The table lists the density, volume per atom and band gap of 11 crystals of space group P-3m1 that contain sulfur. All values were calculated with r2SCAN+D3(BJ) in VASP 6.6.1.

| crystal | density (g/cm³) | volume per atom (Å³) | band gap (eV) |
|---|---|---|---|
| Pt2Se3S | 8.902 | 20.493 | 0.00 |
| WMoSe2S2 | 7.242 | 19.179 | 0.57 |
| Hf2Se3S | 7.090 | 24.435 | 0.87 |
| ReMoS4 | 6.392 | 17.770 | 0.00 |
| WSnS4 | 5.927 | 20.115 | 0.00 |
| NbSeS | 5.426 | 20.805 | 0.00 |
| PtSn3S8 | 5.127 | 21.800 | 1.61 |
| Zr2Se3S | 5.019 | 24.890 | 0.67 |
| HfSn2S6 | 4.944 | 22.699 | 1.50 |
| SiSn3Se4S4 | 4.918 | 23.306 | 0.68 |
| NbMoS4 | 4.714 | 18.616 | 0.00 |

The mean band gap is 0.95 eV over the 4 crystals that contain tin and 0.30 eV over the remaining ones. The band gap tends to be larger in crystals whose volume per atom is larger. An exception is Zr2Se3S. Its volume per atom is larger than that of PtSn3S8 (24.890 Å³ against 21.800 Å³), but its band gap is smaller: 0.67 eV against 1.61 eV.